Calculated formation energy, Debye temperature and longitudinal speed of sound of crystals of space group P1

This table lists the formation energy, Debye temperature and longitudinal speed of sound of 12 crystals of space group P1. All values were calculated with PET-MAD-S 1.6 in UPET.

| crystal | formation energy (eV/atom) | elastic Debye temperature (K) | longitudinal speed of sound (km/s) |
|---|---|---|---|
| Mg2Zn2TeSeS2 | -1.136 | 272 | 4.64 |
| ZnCu2SiSe3S | -0.546 | 300 | 4.68 |
| ZnAg2GeTe2Se2 | -0.310 | 180 | 3.40 |
| Sc4AlGa2BN8 | -1.290 | 666 | 7.32 |
| ScGa4In3N8 | -0.561 | 484 | 6.47 |
| Ta2NbW3C5 | -0.314 | 473 | 5.90 |
| AlInCu2SeS3 | -0.778 | 298 | 4.87 |
| SiGeSeS3 | -0.552 | 270 | 3.99 |
| Li2AsPSe4 | -0.614 | 223 | 3.16 |
| MgZn3Si4N8 | -1.101 | 784 | 8.89 |
| Si5C7 | 0.804 | 1041 | 10.91 |
| Cd2Cu4Si2Te7Se | -0.184 | 193 | 3.58 |

Of the crystals listed, Si5C7 has the highest Debye temperature (1041 K) and ZnAg2GeTe2Se2 the lowest (180 K). As a rule, the longitudinal speed of sound is higher where the Debye temperature is higher. This is a tendency, not a strict law.

ZnCu2SiSe3S and AlInCu2SeS3 are an example where the tendency fails: the Debye temperature of ZnCu2SiSe3S is higher (300 K against 298 K), and still its longitudinal speed of sound, 4.68 km/s, is lower than the 4.87 km/s found for AlInCu2SeS3. If you separate the 7 crystals that contain selenium from the others, their mean Debye temperature is 248 K, against 690 K for the remainder.